# Results for point defects in crystals that contain rhodium: change in volume per atom and distance to the site's neighbours

Calculations with PET-OMAD-S in UPET give the change in volume per atom and distance to the site's neighbours listed below for 13 point defects in crystals that contain rhodium.

```json
[
  {"crystal": "AlRh3", "crystal structure": "P6_3/mmc", "defect": "Cd-doped, cell of 24 atoms", "change in volume (%)": 1.558, "mean distance to neighbours (Å)": 2.725},
  {"crystal": "ScRh3B", "crystal structure": "Pm-3m", "defect": "Al-doped, cell of 35 atoms", "change in volume (%)": 3.550, "mean distance to neighbours (Å)": 2.238},
  {"crystal": "Rh3W", "crystal structure": "P6_3/mmc", "defect": "Mo-doped, cell of 24 atoms", "change in volume (%)": -0.111, "mean distance to neighbours (Å)": 2.696},
  {"crystal": "Rh4SbAs", "crystal structure": "R-3m", "defect": "14.3% P", "change in volume (%)": -0.673, "mean distance to neighbours (Å)": 2.407},
  {"crystal": "InRh", "crystal structure": "CsCl type", "defect": "Pb-doped, cell of 32 atoms", "change in volume (%)": 0.762, "mean distance to neighbours (Å)": 2.781},
  {"crystal": "YRh2", "crystal structure": "cubic Laves", "defect": "12.5% La", "change in volume (%)": 0.941, "mean distance to neighbours (Å)": 3.155},
  {"crystal": "Pt5Rh3", "crystal structure": "I4/mmm", "defect": "5% Zn", "change in volume (%)": -0.441, "mean distance to neighbours (Å)": 2.706},
  {"crystal": "Rh2Sn", "crystal structure": "Pnma", "defect": "25% In", "change in volume (%)": -0.178, "mean distance to neighbours (Å)": 2.746},
  {"crystal": "LaRhSi3", "crystal structure": "I4mm", "defect": "16.7% Ga", "change in volume (%)": 1.945, "mean distance to neighbours (Å)": 2.638},
  {"crystal": "LaRhAs", "crystal structure": "I4_1md", "defect": "25% Si", "change in volume (%)": -0.898, "mean distance to neighbours (Å)": 2.277},
  {"crystal": "Co3RhSi4", "crystal structure": "R3", "defect": "Ir-doped, +1.6% biaxial strain in the (0001) plane, cell of 32 atoms", "change in volume (%)": 0.146, "mean distance to neighbours (Å)": 2.615},
  {"crystal": "Rh3Pb2S2", "crystal structure": "R-3m", "defect": "P-doped, cell of 28 atoms", "change in volume (%)": -0.358, "mean distance to neighbours (Å)": 2.279},
  {"crystal": "Al2RhRu", "crystal structure": "P4/mmm", "defect": "25% Au", "change in volume (%)": 1.693, "mean distance to neighbours (Å)": 2.654}
]
```

There is no clear tendency linking the distance to the site's neighbours to the change in volume per atom here. Among these crystals, the distance to the site's neighbours of YRh2 with 12.5% La is the largest, at 3.155 Å. That of Al-doped ScRh3B is the smallest, at 2.238 Å.